The 12 crystals that contain lithium in the following table were each treated with rigid-ion Morse in LAMMPS, and the table shows the calculated density and minimum optical phonon frequency.

```
crystal           structure  density (g/cm³)  min. optical phonon at Γ (cm⁻¹)
LiZr2AlO6              Pmm2             4.02                             -295
LiAlSn2O6              Pmm2             5.11                             -293
Li2ScAlO4             P-3m1             2.71                             -137
Li4Zr2SiGeO10         P-4m2             3.87                              -97
Li6MgO4              P6_3mc             2.15                              -95
Li2SnO3              Cmc2_1             4.21                               47
Li2GeO3              Cmc2_1             3.39                              130
Li6ZnO4            P4_2/nmc             2.85                              149
Li8GeO6                 R-3             2.99                              163
Li2ZnGeO4              C2/m             5.11                              177
LiCrO2                 R-3m             4.29                              262
Li2O           antifluorite             2.01                              487
```

Of the crystals in the table, Li2O has the highest minimum optical phonon frequency (487 cm⁻¹) and LiZr2AlO6 the lowest minimum optical phonon frequency (-295 cm⁻¹). In this table there is no clear relation between the minimum optical phonon frequency and the density. For the 3 crystals that contain aluminium, the mean minimum optical phonon frequency comes to -242 cm⁻¹. For all other crystals it is 136 cm⁻¹.

In the table of phonon frequencies, a negative value is the usual way of writing an imaginary frequency. An imaginary frequency means that the structure is not stable in this form.